# Point defects in crystals that contain magnesium: defect formation energy and maximum shift of a host atom

Calculated with MACE-MPA-0 in MACE: defect formation energy and maximum shift of a host atom for 6 point defects in crystals that contain magnesium.

| crystal | crystal structure | defect | defect formation energy (eV) | max. shift of a host atom (Å) |
|---|---|---|---|---|
| MgSi2 | R-3m | Mg interstitial, cell of 49 atoms | 1.218 | 0.58 |
| MgCdSn2O6 | R3 | Mg-on-Cd antisite, cell of 40 atoms | -3.048 | 0.16 |
| Li2Mg2BiAs | Pmm2 | Mg vacancy (3-fold site), cell of 35 atoms | 1.132 | 0.19 |
| MgHfO3 | R3c | O interstitial, cell of 41 atoms | 1.398 | 0.68 |
| MgGa4CdO8 | F-43m | Ga vacancy, cell of 27 atoms | 8.779 | 0.31 |
| SrMg2Sb2 | P-3m1 | Sr-on-Mg antisite, cell of 30 atoms | -0.030 | 0.21 |

On the whole, defect formation energy follows maximum shift of a host atom: the larger the maximum shift of a host atom, the higher the defect formation energy, with exceptions. One exception: the maximum shift of a host atom of the Mg interstitial in MgSi2 is larger than that of the Ga vacancy in MgGa4CdO8, 0.58 Å against 0.31 Å, yet its defect formation energy, 1.218 eV, is lower than 8.779 eV. The largest maximum shift of a host atom belongs to the O interstitial in MgHfO3 (0.68 Å), the smallest maximum shift of a host atom to the Mg-on-Cd antisite in MgCdSn2O6 (0.16 Å).

All defects are neutral, with energies referred to atoms exchanged with the pure elements.